Listed here are 9 crystals of two elements together with their density and volume per atom, which were computed with PBE using VASP. Unlike the other columns, the mean atomic mass is derived from the formula rather than calculated.

| crystal | structure | density (g/cm³) | mean atomic mass (u) | volume per atom (Å³) |
|---|---|---|---|---|
| Mg5O | P-6m2 | 2.08 | 22.92 | 18.3 |
| MoH3 | P6mm | 5.38 | 24.74 | 7.6 |
| FeO | Immm | 5.97 | 35.92 | 10.0 |
| AlNi3 | Cu3Au type | 7.44 | 50.77 | 11.3 |
| Ga2O | Amm2 | 4.85 | 51.81 | 17.7 |
| Li2Bi | P6/mmm | 5.90 | 74.29 | 20.9 |
| Mo3Si | P-6m2 | 8.55 | 78.98 | 15.3 |
| PdGe2 | R-3m | 8.00 | 83.89 | 17.4 |
| AsTe2 | fluorite | 6.12 | 110.04 | 29.8 |

The density ranges from 2.08 g/cm³ for Mg5O up to 8.55 g/cm³ for Mo3Si. In general, a higher density goes along with a higher mean atomic mass in this set. FeO and Ga2O go against this: FeO has the higher density of the two (5.97 g/cm³ against 4.85 g/cm³), yet its mean atomic mass is lower (35.92 u against 51.81 u). The atoms of Ga2O take up more room than those of FeO, 17.7 Å³ per atom compared with 10.0 Å³, and this is why Ga2O is the less dense crystal although its atoms are heavier. Density is simply mean atomic mass divided by volume per atom. Another case of this kind is found in AlNi3 and Li2Bi. At 7.44 g/cm³, the density of AlNi3 is higher than the 5.90 g/cm³ of Li2Bi, but the mean atomic mass of AlNi3, 50.77 u, is lower than the 74.29 u of Li2Bi. Although its atoms are heavier, Li2Bi is the less dense of the two because they take up more room, with a volume per atom of 20.9 Å³ against 11.3 Å³ for AlNi3. Density is the mean atomic mass divided by the volume per atom, so the larger volume accounts for the result. Although the density of FeO (5.97 g/cm³) is almost equal to that of Li2Bi (5.90 g/cm³), their mean atomic masses differ markedly, at 35.92 u and 74.29 u. Averaged over the 3 entries that contain oxygen, the density is 4.30 g/cm³, compared with 6.90 g/cm³ for the rest.

Calculations with PBE generally produce volumes somewhat above the measured ones and, as a result, densities somewhat below them.